### Calculated maximum atomic spin moment, maximum gap near the Fermi level and maximum shift of a host atom of point defects in crystals that contain boron

For 7 point defects in crystals that contain boron, I ran rev-vdW-DF2 calculations in VASP 6.6.1 and collected the maximum atomic spin moment, maximum gap near the Fermi level and maximum shift of a host atom in the table below.

```
crystal   crystal structure                                                                defect  max. spin moment of an atom (μB)  max. gap near the Fermi level (eV)  max. shift of a host atom (Å)
BN                      R3m                                           B vacancy, cell of 31 atoms                             0.551                               2.611                          0.073
AlBN2                    Cm                                           B vacancy, cell of 31 atoms                             0.613                               2.273                          0.340
AlB3N4                   Pm                             N vacancy (site 1 of 4), cell of 31 atoms                             0.124                               1.938                          0.357
Al2GaBN4                 Pm                                          Ga vacancy, cell of 31 atoms                             0.449                               1.801                          0.147
BPS4                   I222  P vacancy, +2.4% biaxial strain in the (001) plane, cell of 35 atoms                             0.147                               0.979                          0.462
GaBS2                 P-6m2                                           B vacancy, cell of 31 atoms                             0.217                               0.472                          0.472
BP                    P-6m2                             P vacancy (site 1 of 2), cell of 35 atoms                             0.119                               0.235                          0.053
```

The maximum shift of a host atom ranges from 0.053 Å for the P vacancy in BP up to 0.472 Å for the B vacancy in GaBS2. Sorting by maximum gap near the Fermi level does not put the maximum shift of a host atom in any recognizable order.